Here are the calculated Poisson's ratio and Young's modulus of 14 crystals that contain ruthenium. Method: r2SCAN, run in the unnamed plane-wave code.

| crystal | structure | Poisson's ratio | Young's modulus (GPa) |
|---|---|---|---|
| Al4NiIr2Ru | Pmmm | 0.258 | 325.27 |
| CuRuW2 | I4/mmm | 0.349 | 258.08 |
| Nb4Ru2CN | P-3m1 | 0.355 | 221.19 |
| TiAgPtRu | F-43m | 0.414 | 106.32 |
| Al2NiRu | P4/mmm | 0.254 | 286.76 |
| Al4Ni3Ru | Im-3m | 0.300 | 226.26 |
| CuPtIrRu | P3m1 | 0.330 | 272.69 |
| RuS2 | Pa-3 | 0.209 | 319.56 |
| Ta2CuRu | I4/mmm | 0.382 | 162.51 |
| Ru2W | P-3m1 | 0.354 | 269.28 |
| AgRu3 | P4/mmm | 0.300 | 277.14 |
| Sr3Zr2RuO9 | P-3m1 | 0.305 | 204.43 |
| TaAl2Ru3 | P4/mmm | 0.271 | 325.47 |
| AlCu2Ru | P-3m1 | 0.320 | 193.51 |

Where the Young's modulus is higher, the Poisson's ratio is usually lower. The trend fails for Ru2W and Sr3Zr2RuO9. Ru2W has the higher Young's modulus of the two, 269.28 GPa against 204.43 GPa. Still, its Poisson's ratio is higher, at 0.354 against 0.305. A further case is CuPtIrRu against Al4Ni3Ru. With 272.69 GPa, CuPtIrRu's Young's modulus is higher than the 226.26 GPa of Al4Ni3Ru. Even so, CuPtIrRu's Poisson's ratio of 0.330 is higher than the 0.300 of Al4Ni3Ru. The Young's modulus is highest for TaAl2Ru3, with 325.47 GPa, and lowest for TiAgPtRu, with 106.32 GPa.